Below, the table shows the effective hole mass, volume per atom and Debye temperature of 8 crystals that contain selenium, as we calculate them with WC in SIESTA 5.4.2.

| crystal | structure | hole mass (mₑ) | volume per atom (Å³) | elastic Debye temperature (K) |
|---|---|---|---|---|
| Zn2TeSe | R3m | 0.2 | 25.807 | 231 |
| Li2HgSiSe4 | I-42m | 1.3 | 23.558 | 182 |
| Li8Se3S | Pm-3m | 0.6 | 17.375 | 406 |
| Li8SeS3 | Pm-3m | 0.7 | 16.178 | 502 |
| Mg2HgTe2Se | P3m1 | 0.2 | 31.900 | 164 |
| Al2CuAuSe4 | I-4 | 0.3 | 23.132 | 198 |
| MgZn2CdSe4 | P-42m | 0.3 | 25.350 | 231 |
| Ga3CuP2Se2 | P-4m2 | 0.2 | 21.334 | 333 |

Li8SeS3 has the highest Debye temperature in the table (502 K), and Mg2HgTe2Se has the lowest Debye temperature (164 K). Crystals with a higher Debye temperature tend to have a smaller volume per atom. Zn2TeSe does not follow this trend. Its Debye temperature is higher than that of Li2HgSiSe4 (231 K against 182 K), but its volume per atom is larger (25.807 Å³ against 23.558 Å³). The mean Debye temperature is 363 K for the 3 crystals that contain lithium, compared with 231 K for the rest of the table.